## Mean nearest-neighbour distance and net spin moment per atom for a set of sheets that contain nickel

Below are 13 sheets that contain nickel with their mean nearest-neighbour distance and net spin moment per atom. The values come from calculations with PBEsol, run in VASP.

```
crystal,mean nearest-neighbour distance (Å),net moment per atom (μB)
NiCuO4,1.855,0.127
CrNiO4,1.879,0.332
NiSe,2.308,0.408
NiIBr,2.578,0.667
NiIF,2.320,0.583
CrNiBr6,2.431,0.250
NiRuI6,2.600,0.000
NiTe,2.509,0.085
Cr2FeNiO8,1.875,0.499
Ni2AsI,2.399,0.287
CoNiBr4,2.503,0.811
NiClO,2.018,0.107
NiO8F2,1.580,0.182
```

Knowing the mean nearest-neighbour distance does not help to predict the net spin moment per atom in this set.